## Calculated density and mean nearest-neighbour distance across crystals of space group C2/c that contain bismuth

We run UPET with PET-OMAD-S on 7 crystals of space group C2/c that contain bismuth and report their calculated density and mean nearest-neighbour distance in the table.

```
crystal  density (g/cm³)  mean nearest-neighbour distance (Å)
Rb3Bi2              4.97                               3.4149
K3Bi2               4.42                               3.3402
Na3Bi2              5.37                               3.1790
Bi2Te3              8.12                               3.0033
K2Bi4S7             5.14                               2.6537
ScBiS2              5.54                               2.5857
NaBiO2              7.19                               2.2008
```

Crystals with a larger mean nearest-neighbour distance mostly have a lower density. An exception is Bi2Te3, whose mean nearest-neighbour distance of 3.0033 Å is larger than that of ScBiS2 (2.5857 Å), while its density, 8.12 g/cm³, is higher than that of ScBiS2, 5.54 g/cm³. Going down the group in Na3Bi2 5.37 g/cm³, K3Bi2 4.42 g/cm³, Rb3Bi2 4.97 g/cm³, the density does not move in one direction only. The density reaches its maximum for Bi2Te3 (8.12 g/cm³) and its minimum for K3Bi2 (4.42 g/cm³).